The 8 point defects in crystals that contain cobalt in the table were treated with PBEsol in FLEUR MaX-R8.1, and their density of states near the Fermi level and maximum atomic spin moment are given as calculated.

| crystal | crystal structure | defect | DOS within 0.4 eV of the Fermi level (states/eV per atom) | max. spin moment of an atom (μB) |
|---|---|---|---|---|
| Ti3Co7Mo3 | R3m | 14.3% Fe | 1.282 | 1.2 |
| Al2Co3Ir3 | P-6m2 | 16.7% Ni | 1.199 | 1.3 |
| Co | fcc | Pb-doped, cell of 27 atoms | 1.088 | 1.7 |
| CoPt | P4/mmm | 25% Ir | 1.289 | 1.8 |
| CoCuPt | P3m1 | 25% Ru | 1.020 | 1.8 |
| FeCoNi | P3m1 | 25% Zn | 1.173 | 2.4 |
| Fe2Co3Cu3 | P-4m2 | 16.7% Ni | 0.818 | 2.7 |
| FeCoNiPt | Pmmm | 12.5% Cu | 0.814 | 2.9 |

Ordered by maximum atomic spin moment, the crystals fall roughly into the reverse order of density of states near the Fermi level. Compared with Al2Co3Ir3 with 16.7% Ni, CoPt with 25% Ir has a larger maximum atomic spin moment (1.8 μB against 1.3 μB) but a higher density of states near the Fermi level (1.289 states/eV per atom against 1.199 states/eV per atom), contrary to the trend.

A mean maximum atomic spin moment of 2.7 μB is found for the 3 crystals that contain iron, compared with 1.6 μB for all others. At the top of the maximum atomic spin moment scale stands FeCoNiPt with 12.5% Cu with 2.9 μB, at the bottom Ti3Co7Mo3 with 14.3% Fe with 1.2 μB.